For 13 films that contain niobium we computed the mean nearest-neighbour distance and density of states near the Fermi level with PBEsol in the unnamed plane-wave code, and the results are collected in the table.

```
crystal	crystal structure	film	mean nearest-neighbour distance (Å)	DOS within 0.2 eV of the Fermi level (states/eV per atom)
Hf2Ti2NbN5(010)	Imm2	6.6 Å	2.1101	0.4
NbWO4(010)	Cmmm	7.0 Å	1.9459	0.5
NbO(110)	Pm-3m	16.8 Å	2.0718	0.5
NbVO4(010)	P2_1/c	7.1 Å	1.8825	0.6
Zr2NbC2N(10-10)	P-3m1	5.6 Å	2.0959	0.6
TiNbAlC(11-20)	P-6m2	6.1 Å	2.2151	0.7
TiNbGe4(110)	F222	8.6 Å	2.5830	0.7
NbAl2Ni(100)	I-4m2	9.4 Å	2.5482	0.8
Ta2NbV2Si2Ge2(001)	–	13 Å, V at the surface	2.5868	0.9
Nb7Ru(100)	I4/mmm	9.1 Å	2.6948	1.0
TaNbW(001)	–	10 Å, Ta at the surface	2.7192	1.1
Ta6Nb(10-11)	R-3	8.2 Å	2.7082	1.3
Nb2Ni(100)	I4/mcm	6.2 Å	2.4937	1.5
```

Among these crystals, NbVO4(010) has the smallest mean nearest-neighbour distance, 1.8825 Å, while TaNbW(001) has the largest mean nearest-neighbour distance, 2.7192 Å. The mean nearest-neighbour distance and the density of states near the Fermi level broadly move together here. Where the mean nearest-neighbour distance is larger, the density of states near the Fermi level is mostly higher too. Compare Hf2Ti2NbN5(010) with NbVO4(010). Although Hf2Ti2NbN5(010) has a larger mean nearest-neighbour distance (2.1101 Å versus 1.8825 Å), its density of states near the Fermi level is lower (0.4 states/eV per atom versus 0.6 states/eV per atom).